This table holds calculated values of the density and elastic constant C12 for 8 crystals of two elements. The calculations were done in SIESTA at the BLYP+D3(BJ) level.

```
crystal     structure  density (g/cm³)  C12 (GPa)
Mg3Sb2          P-3m1              4.2       43.5
Mg3As2          P-3m1              3.7       56.7
Sr2Si    antifluorite              3.2       12.2
HgTe           P3_221              9.5       12.7
Mg3Bi2          P-3m1              6.1       38.7
Mg2Si    antifluorite              2.1       29.2
KN3              R-3m              1.7       15.3
Ba2Si    antifluorite              4.0       10.3
```

Knowing the elastic constant C12 of a crystal here tells us little about its density. For Mg3As2 3.7 g/cm³, Mg3Sb2 4.2 g/cm³, Mg3Bi2 6.1 g/cm³, which differ only in one element from the same group, the density increases from each crystal to the next.